Calculated elastic constant C33, elastic constant C44, maximum zone-centre phonon frequency without LO shift and formation energy of crystals that contain oxygen

For 15 crystals that contain oxygen, the elastic constant C33, elastic constant C44, maximum zone-centre phonon frequency without LO shift and formation energy come from calculations with SevenNet-l3i5 in SevenNet. The table collects them.

| crystal | C33 (GPa) | C44 (GPa) | max. phonon at Γ, no LO shift (cm⁻¹) | formation energy (eV/atom) |
|---|---|---|---|---|
| Rb3K3Au2O2 (P-4m2) | 35.42 | 7.93 | 254.8 | −0.741 |
| KGdSeO (R3m) | 69.71 | 16.66 | 329.0 | −2.138 |
| Mg4Sb2O (I4/mmm) | 92.92 | 18.19 | 494.2 | −0.967 |
| Ce2AuO4 (I4/mmm) | 173.12 | 4.09 | 532.4 | −2.382 |
| K2LiOs2O6 (R-3) | 116.62 | 18.18 | 535.8 | −1.262 |
| RbNb4O5F (P4/mmm) | 191.07 | 47.64 | 560.0 | −2.253 |
| LiBiO3 (R-3) | 78.45 | 4.72 | 578.1 | −1.195 |
| CaZrO3 (P4mm) | 77.72 | 0.77 | 603.4 | −3.134 |
| HfPbO2F2 (R3m) | 146.69 | 44.88 | 613.5 | −2.843 |
| LaTiAsO6 (P312) | 175.37 | 49.96 | 662.3 | −2.538 |
| LaTiAl2O6 (P-3m1) | 276.67 | 109.09 | 688.1 | −2.889 |
| BaHf2PbO6 (P4/mmm) | 309.32 | 73.06 | 709.7 | −2.959 |
| ZnCu2SiO4 (P-3m1) | 367.42 | 16.55 | 743.0 | −1.038 |
| Hf2SiSnO8 (I-4m2) | 421.71 | 46.74 | 912.5 | −2.746 |
| LaIn3B4O12 (R32) | 154.74 | 32.18 | 1236.3 | −2.300 |

Of all crystals in the table, Hf2SiSnO8 has the highest elastic constant C33 and Rb3K3Au2O2 the lowest. Crystals with a higher maximum zone-centre phonon frequency without LO shift mostly have a higher elastic constant C33 as well. An exception to the trend: CaZrO3 has a higher maximum zone-centre phonon frequency without LO shift than Ce2AuO4 (603.4 cm⁻¹ against 532.4 cm⁻¹), but a lower elastic constant C33 (77.72 GPa against 173.12 GPa). The mean elastic constant C33 is 292.57 GPa for the 3 crystals that contain hafnium, and 150.77 GPa for the others.